## Calculated minimum direct gaps of crystals of space group P3m1 that contain sulfur

The minimum direct gaps given here for 11 crystals of space group P3m1 that contain sulfur are results of SCAN calculations run in GPAW. Before these calculations, the structures were relaxed with r2SCAN. The mean atomic mass is given by the composition and needs no calculation.

| crystal | mean atomic mass (u) | minimum direct gap (eV) |
|---|---|---|
| HgPb3S4 | 118.8 | 1.1 |
| Cd2HgS3 | 86.9 | 0.7 |
| Cd3HgS4 | 83.3 | 0.9 |
| Cd3SeS2 | 80.1 | 1.1 |
| Zn3HgS4 | 65.6 | 1.2 |
| Zn3SeS2 | 56.5 | 2.0 |
| ScAgS2 | 54.2 | 2.3 |
| Mg3HgS4 | 50.2 | 1.7 |
| ScCuS2 | 43.2 | 1.8 |
| Zn3BeS4 | 41.7 | 3.2 |
| LiScS2 | 29.0 | 3.0 |

Crystals with a higher mean atomic mass tend to have a smaller minimum direct gap. Zn3SeS2 has a higher mean atomic mass than Mg3HgS4, 56.5 u against 50.2 u. Its minimum direct gap is nevertheless larger, 2.0 eV against 1.7 eV. The 3 crystals that contain cadmium have a mean minimum direct gap of 0.9 eV. The others have a mean minimum direct gap of 2.0 eV.